### Survey of mean nearest-neighbour distance, density of states near the Fermi level and work function across films that contain technetium

This section reports calculated mean nearest-neighbour distance, density of states near the Fermi level and work function for 6 films that contain technetium. All values come from PBE calculations carried out in VASP.

```
crystal,film,mean nearest-neighbour distance (Å),DOS within 0.2 eV of the Fermi level (states/eV per atom),work function (eV)
ReTc(0001),"9 Å, Re at the surface",2.62,0.76,5.04
FeTc(0001),"9 Å, Fe at the surface",2.64,1.90,4.48
TiTaNb2Tc4(110),"9 Å, Ti at the surface",2.65,0.86,4.44
TaNbTc2(110),"9 Å, Ta at the surface",2.68,0.82,4.55
ZrTaNb2Tc4(110),"9 Å, Zr at the surface",2.68,0.94,4.35
TcW(0001),"9 Å, W at the surface",2.70,1.15,5.21
```

The largest work function in the table belongs to TcW(0001) (5.21 eV). The smallest work function belongs to ZrTaNb2Tc4(110) (4.35 eV). In this table the density of states near the Fermi level and the work function vary without any obvious connection to one another. The 3 crystals that contain niobium have a mean work function of 4.45 eV, against 4.91 eV for the rest.